# Fermi velocity, mean nearest-neighbour distance and elastic constant C11 of crystals that contain copper

Below are the Fermi velocity, mean nearest-neighbour distance and elastic constant C11 of 6 crystals that contain copper. Each value comes from a PBE+D3(BJ) calculation carried out in VASP.

```
crystal  structure  mean Fermi velocity (×10⁵ m/s)  mean nearest-neighbour distance (Å)  C11 (GPa)
CuO       P4_2/mmc                            2.92                                 1.95     211.29
GaCuO2        P4mm                            5.22                                 2.00     102.76
CuSnO2        I4mm                            3.03                                 2.06     128.16
CuCl2       P4/mmm                            4.18                                 2.25     143.18
CuBr2       P4/mmm                            4.66                                 2.40     116.13
CuI2        P4/mmm                            5.80                                 2.59      89.35
```

The elastic constant C11 ranges from 89.35 GPa for CuI2 up to 211.29 GPa for CuO. The Fermi velocity and the elastic constant C11 largely run against each other: a higher Fermi velocity usually comes with a lower elastic constant C11. One exception is CuCl2, which has a higher Fermi velocity than CuSnO2 (4.18 ×10⁵ m/s against 3.03 ×10⁵ m/s) but a higher elastic constant C11 (143.18 GPa against 128.16 GPa). Going down the group in the series CuCl2 143.18 GPa, CuBr2 116.13 GPa, CuI2 89.35 GPa, the elastic constant C11 decreases steadily.